## Comparing maximum shift of a host atom, defect formation energy and outward shift of the neighbours across point defects in crystals that contain copper

Each row of the table is one of 14 point defects in crystals that contain copper. The columns hold maximum shift of a host atom, defect formation energy and outward shift of the neighbours, and these were computed in VASP with PBEsol.

| crystal | crystal structure | defect | max. shift of a host atom (Å) | defect formation energy (eV) | mean outward shift of neighbours (Å) |
|---|---|---|---|---|---|
| ScGaCu2O4 | P-3m1 | O vacancy (next to 1 Cu), cell of 31 atoms | 0.333 | 5.566 | −0.3 |
| TiCoCuO4 | Imma | Co-on-Ti antisite, cell of 28 atoms | 0.099 | 5.298 | −0.1 |
| CeCu2Si2 | I4/mmm | Cu-on-Ce antisite, cell of 25 atoms | 0.058 | 4.161 | 0.0 |
| Cu2ZnSnS4 | I-4 | Sn vacancy, cell of 31 atoms | 0.175 | 3.262 | −0.1 |
| CaCuO2 | P4/mmm | O vacancy, cell of 31 atoms | 0.134 | 2.481 | −0.1 |
| LaCu4Pd | R3m | Pd vacancy, cell of 23 atoms | 0.211 | 1.556 | 0.0 |
| ZnCuSe2 | R3m | Se vacancy (next to 3 Cu and 1 Zn), cell of 27 atoms | 0.607 | 1.508 | 0.6 |
| Cu6PtRh | P-6m2 | Cu vacancy (site 2 of 2), cell of 23 atoms | 0.086 | 1.429 | 0.0 |
| AlInCu2O4 | R-3m | Cu vacancy, cell of 31 atoms | 0.072 | 1.222 | 0.1 |
| MgCuPI | Pmm2 | Cu-on-P antisite, cell of 32 atoms | 1.392 | 1.147 | 0.0 |
| GaCuI4 | I-4 | Cu vacancy, cell of 29 atoms | 0.087 | 0.669 | 0.0 |
| CuS2 | Pa-3 | Cu vacancy, cell of 23 atoms | 0.073 | 0.488 | 0.1 |
| Al4CuAu | I422 | Al-on-Cu antisite, cell of 24 atoms | 0.113 | 0.485 | 0.1 |
| Mn2Cu2SbAs | P4mm | As-on-Sb antisite, cell of 24 atoms | 0.144 | −0.663 | −0.1 |

The largest maximum shift of a host atom in this set belongs to the Cu-on-P antisite in MgCuPI, and the smallest maximum shift of a host atom belongs to the Cu-on-Ce antisite in CeCu2Si2. Their values are 1.392 Å and 0.058 Å. We find no clear trend connecting outward shift of the neighbours and maximum shift of a host atom for these crystals.

Two points apply to the defects. They are neutral, and their energies are for exchange of atoms with the pure elements.